# Table of band gap, electron affinity and ionisation energy for films that contain tellurium

Here we compare 8 films that contain tellurium. We calculate their band gap, electron affinity and ionisation energy with rSCAN, using VASP 6.6.1. Before these calculations, we relax the crystal structures with PBE.

| crystal | crystal structure | film | band gap (eV) | electron affinity (eV) | ionisation energy (eV) |
|---|---|---|---|---|---|
| MgTe(110) | zinc blende | 16.1 Å | 2.93 | 3.23 | 6.16 |
| HgCdTe2(11-20) | R3m | 4.7 Å | 1.83 | 3.68 | 5.51 |
| KInTe2(101) | I4/mcm | 8.5 Å | 1.62 | 3.41 | 5.03 |
| Ba2Te3(110) | I4_1md | 4.7 Å | 1.54 | 2.96 | 4.50 |
| MgHg2Te2Se(100) | I-4m2 | 6.9 Å | 1.03 | 4.43 | 5.47 |
| GeSnTeS(010) | Cm | 8.4 Å | 0.99 | 3.98 | 4.97 |
| Ge2SnTe2Se(11-20) | P3m1 | 8.5 Å | 0.87 | 4.12 | 4.99 |
| TlMo3Te3(0001) | P6_3/m | 9.2 Å | 0.19 | 4.44 | 4.63 |

On the whole, the crystals with the higher ionisation energy also have the larger band gap. Compare Ge2SnTe2Se(11-20) and Ba2Te3(110). The ionisation energy of Ge2SnTe2Se(11-20) is higher, 4.99 eV against 4.50 eV, but its band gap is smaller: 0.87 eV against 1.54 eV. MgTe(110) has the highest ionisation energy in the table, 6.16 eV, and Ba2Te3(110) has the lowest ionisation energy, 4.50 eV.